Crystals that contain oxygen: volume per atom and minimum direct gap

This table gives volume per atom and minimum direct gap for 12 crystals that contain oxygen. None of these values are measured. They come from PBE calculations carried out in VASP.

```
crystal           structure  volume per atom (Å³)  minimum direct gap (eV)
AlPO4                  P2_1                16.224                    5.496
TaAlSi2O8             I-4m2                 9.967                    4.244
Sr2ScSbO6              I4/m                13.436                    3.446
La2YTaO7               Cmmm                14.969                    3.391
TiSnPb2O6               R3m                13.518                    2.562
GeSiO3     cubic perovskite                 9.409                    2.519
TiTaAlO6             P4_2nm                10.599                    1.969
Zr2N2O               I4/mmm                17.980                    1.918
HfSn3O8                 R-3                11.559                    1.820
AlAgO2                  R3m                11.098                    1.615
CaTiSeO2             P4/mmm                16.160                    1.128
KTaSO2               P4/mmm                16.229                    0.991
```

- In this table there is no clear relation between the volume per atom and the minimum direct gap.
- Although the volume per atom of AlPO4 (16.224 Å³) is close to that of KTaSO2 (16.229 Å³), their minimum direct gaps differ clearly, at 5.496 eV and 0.991 eV.
- Looking at the minimum direct gap column, the largest value is 5.496 eV for AlPO4 and the smallest is 0.991 eV for KTaSO2.

One should expect slightly too large volumes from PBE, and therefore slightly too low densities.